Longitudinal speed of sound, Young's modulus and density of states near the Fermi level in crystals of space group P4/mmm, calculated values

For 7 crystals of space group P4/mmm, the table gives the longitudinal speed of sound, Young's modulus and density of states near the Fermi level as calculated with PBE using the unnamed plane-wave code.

| crystal | longitudinal speed of sound (km/s) | Young's modulus (GPa) | DOS within 0.2 eV of the Fermi level (states/eV per atom) |
|---|---|---|---|
| TiAlC2 | 9.4 | 281.12 | 0.53 |
| ZrTiC2 | 8.8 | 399.82 | 0.16 |
| TaAlRu2 | 5.8 | 306.94 | 0.24 |
| CaMgHf2P4 | 5.5 | 149.73 | 0.23 |
| Li2MgSb | 4.7 | 69.72 | 0.21 |
| ZnGaCu2 | 4.2 | 73.36 | 0.25 |
| ZnAgPt2 | 3.9 | 136.06 | 0.34 |

The highest density of states near the Fermi level is found for TiAlC2 and the lowest for ZrTiC2, with 0.53 states/eV per atom and 0.16 states/eV per atom. Across these crystals, the density of states near the Fermi level gives no clear guide to the Young's modulus.